### Distance to the site's neighbours and change in volume per atom of point defects in crystals that contain germanium

Listed below are 8 point defects in crystals that contain germanium together with their distance to the site's neighbours and change in volume per atom, each obtained from a SevenNet-0 calculation in SevenNet.

| crystal | crystal structure | defect | mean distance to neighbours (Å) | change in volume (%) |
|---|---|---|---|---|
| Pt4Si3Ge | Pm | Zn-doped, cell of 32 atoms | 2.69 | -0.08 |
| Si5GeN8 | R-3m | 12.5% C | 1.90 | 3.23 |
| PdPt3Si3Ge | Pm | 16.7% Al | 2.65 | 0.71 |
| SiGe | Iba2 | 12.5% As | 2.54 | 1.05 |
| Ni8Si3Ge | Pm | Ti-doped, cell of 24 atoms | 2.62 | 1.84 |
| Ca2GeSn | Amm2 | 25% In | 2.77 | 0.29 |
| Si13Ge | R3m | 7.69% Ga | 2.42 | 1.22 |
| Ta2W2Si5Ge3 | Pm | 20% Al | 2.74 | 1.15 |

The change in volume per atom ranges from -0.08 % for Zn-doped Pt4Si3Ge up to 3.23 % for Si5GeN8 with 12.5% C. Crystals with a larger distance to the site's neighbours tend, on the whole, to have a smaller change in volume per atom. Ta2W2Si5Ge3 with 20% Al and PdPt3Si3Ge with 16.7% Al illustrate an exception: the distance to the site's neighbours of Ta2W2Si5Ge3 with 20% Al (2.74 Å) is larger than that of PdPt3Si3Ge with 16.7% Al (2.65 Å), but the change in volume per atom of Ta2W2Si5Ge3 with 20% Al (1.15 %) is larger than that of PdPt3Si3Ge with 16.7% Al (0.71 %).